## Density, volume per atom, minimum direct gap and formation energy across crystals of space group Pmn2_1

For 12 crystals of space group Pmn2_1, the density, volume per atom, minimum direct gap and formation energy given here were computed with PBE, using CP2K 2026.2.

| crystal | density (g/cm³) | volume per atom (Å³) | minimum direct gap (eV) | formation energy (eV/atom) |
|---|---|---|---|---|
| SiGe2 | 4.221 | 22.733 | 0.592 | 0.036 |
| LiAgH2 | 4.532 | 10.700 | 2.094 | -0.120 |
| Al2SbAs | 3.878 | 26.828 | 1.038 | -0.324 |
| Al2AsP | 2.989 | 22.205 | 1.520 | -0.587 |
| Al2SeS | 2.711 | 25.267 | 1.808 | -0.742 |
| Li2ZnSnS4 | 3.073 | 22.031 | 1.767 | -0.898 |
| ZnGeO2 | 5.144 | 13.720 | 1.982 | -1.119 |
| SiGeO4 | 5.096 | 8.945 | 2.404 | -1.991 |
| ZrGeO4 | 5.489 | 11.489 | 1.590 | -2.385 |
| HfWO5 | 7.332 | 14.310 | 1.131 | -2.711 |
| LuTaO4 | 5.445 | 21.343 | 4.529 | -3.169 |
| HfTiO4 | 4.257 | 18.877 | 3.446 | -3.255 |

As a rule, though with exceptions, a crystal whose volume per atom is larger has a lower density. Among the crystals that break the pattern are HfWO5 and SiGeO4, where a larger volume per atom for HfWO5 (14.310 Å³ against 8.945 Å³) goes with a higher density (7.332 g/cm³ against 5.096 g/cm³). Although HfWO5 has the larger volume per atom, it is the denser of the two because its atoms are heavier on average, at 63.19 u against 27.45 u for SiGeO4. LuTaO4 and LiAgH2 likewise run against the tendency, since LuTaO4 combines the larger volume per atom of the two, 21.343 Å³ versus 10.700 Å³, with a density of 5.445 g/cm³ that is higher than the 4.532 g/cm³ found for LiAgH2. Since density is mean atomic mass over volume per atom, the heavier atoms of LuTaO4, averaging 69.99 u compared with 29.21 u in LiAgH2, outweigh its larger volume per atom and make it the denser crystal. At 26.828 Å³, the volume per atom of Al2SbAs is the largest listed, whereas that of SiGeO4, at 8.945 Å³, is the smallest. Separating out the 3 crystals that contain aluminium gives a mean volume per atom of 24.767 Å³ for that group and 16.016 Å³ for the remainder.